I ran 7 crystals of space group Aem2 that contain germanium through UPET at the PET-OMat-S level. The table gives their volume per atom and lattice parameter c.

| crystal | volume per atom (Å³) | c (Å) |
|---|---|---|
| Ag2HgGeTe3Se | 31.800 | 12.598 |
| CuAgHgGeSe4 | 25.930 | 11.681 |
| Cd2GeSnAs4 | 28.202 | 12.044 |
| Zn2GeSnAs4 | 25.053 | 11.681 |
| MgGePb2N4 | 15.724 | 9.139 |
| Hf3TaSiGe | 18.363 | 9.287 |
| VMoSi2Ge2 | 14.168 | 8.087 |

VMoSi2Ge2 has the smallest volume per atom here, 14.168 Å³. At the other end is Ag2HgGeTe3Se, with 31.800 Å³. If you sort by volume per atom, the lattice parameter c mostly rises along with it. A larger volume per atom tends to mean a larger lattice parameter c. Calculations like these cannot show that every crystal here can be made. Some of them are only known on paper.